Here we have 14 crystals of space group P3m1 that contain nitrogen, and the table gives their minimum direct gap and lattice parameter a as we calculate them with LDA in CP2K 2026.2. We work out the mean atomic mass from the formula, so it isn't a result of the calculations.

| crystal | mean atomic mass (u) | minimum direct gap (eV) | a (Å) |
|---|---|---|---|
| Ga5InN6 | 45.62 | 0.873 | 3.2197 |
| AlGa4InN6 | 42.06 | 0.954 | 3.2050 |
| YGa5N6 | 43.46 | 1.723 | 3.2427 |
| Al6As3P2N | 38.55 | 0.248 | 3.7947 |
| Al3In2BN6 | 33.79 | 0.425 | 3.1344 |
| YAl2GaN4 | 33.58 | 2.388 | 3.2455 |
| YAlBN3 | 28.12 | 2.323 | 3.0927 |
| YAl4BN6 | 24.31 | 2.029 | 3.0862 |
| Al3Ga2BN6 | 26.27 | 3.246 | 3.0265 |
| YAl2N3 | 30.82 | 2.598 | 3.2369 |
| ZrPbN2 | 81.61 | 0.829 | 3.4697 |
| Ga3AlN4 | 36.52 | 2.422 | 3.1451 |
| AlGaB2N4 | 21.79 | 3.964 | 2.8391 |
| ScAlIn4N6 | 51.27 | 0.786 | 3.4348 |

If we scan the minimum direct gap column, AlGaB2N4 comes out on top and Al6As3P2N ends up at the bottom. When the mean atomic mass goes up, the minimum direct gap mostly goes down.

Compare YGa5N6 with Al3In2BN6. With 43.46 u against 33.79 u, YGa5N6 has the higher mean atomic mass, yet its minimum direct gap of 1.723 eV comes out larger than the 0.425 eV we find for Al3In2BN6. We get a mean minimum direct gap of 0.759 eV for the 4 crystals that contain indium and 2.177 eV for all the others. Al3In2BN6 and YAl2GaN4 have almost the same mean atomic mass, 33.79 u and 33.58 u, but their minimum direct gap differs clearly: 0.425 eV against 2.388 eV.